### On the volume per atom, density of states near the Fermi level and density of crystals of space group P4/mmm that contain iridium

For 10 crystals of space group P4/mmm that contain iridium, the volume per atom, density of states near the Fermi level and density were calculated with PBEsol, using VASP. The results are collected in the following table. The mean atomic mass was derived from the formula of each crystal rather than from the calculations.

<table>
<tr><th>crystal</th><th>volume per atom (Å³)</th><th>DOS within 0.2 eV of the Fermi level (states/eV per atom)</th><th>mean atomic mass (u)</th><th>density (g/cm³)</th></tr>
<tr><td>Ti4Au3Ir</td><td>16.1</td><td>1.4</td><td>121.8</td><td>12.541</td></tr>
<tr><td>Ti4Pd3Ir</td><td>15.1</td><td>1.3</td><td>87.9</td><td>9.639</td></tr>
<tr><td>Ti4Ni3Ir</td><td>13.5</td><td>1.3</td><td>70.0</td><td>8.606</td></tr>
<tr><td>Ti2Ta2NbIr5</td><td>15.2</td><td>0.8</td><td>151.2</td><td>16.525</td></tr>
<tr><td>TaNbIr2</td><td>15.6</td><td>0.8</td><td>164.6</td><td>17.524</td></tr>
<tr><td>AlIrMo2</td><td>14.7</td><td>0.7</td><td>102.8</td><td>11.576</td></tr>
<tr><td>TaRhIr2</td><td>14.5</td><td>0.4</td><td>167.1</td><td>19.109</td></tr>
<tr><td>Sr2IrSnO6</td><td>12.9</td><td>0.4</td><td>58.2</td><td>7.513</td></tr>
<tr><td>IrWO6</td><td>13.5</td><td>0.4</td><td>59.0</td><td>7.276</td></tr>
<tr><td>LaGa5Ir</td><td>19.0</td><td>0.3</td><td>97.1</td><td>8.475</td></tr>
</table>

Of all the crystals listed, TaRhIr2 had the highest density and IrWO6 the lowest. The density and the mean atomic mass went largely together: a higher density usually came with a higher mean atomic mass.

An exception was found in Ti4Pd3Ir and LaGa5Ir. Although the density was higher for Ti4Pd3Ir (9.639 g/cm³) than for LaGa5Ir (8.475 g/cm³), the mean atomic mass of Ti4Pd3Ir was lower: 87.9 u against 97.1 u. Density is the mean atomic mass divided by the volume per atom. For LaGa5Ir the atoms were the heavier, but the volume per atom was 19.0 Å³ against 15.1 Å³ for Ti4Pd3Ir, and this larger volume made LaGa5Ir the less dense of the two. The mean density was 17.719 g/cm³ for the 3 crystals that contain tantalum and 9.375 g/cm³ for the others.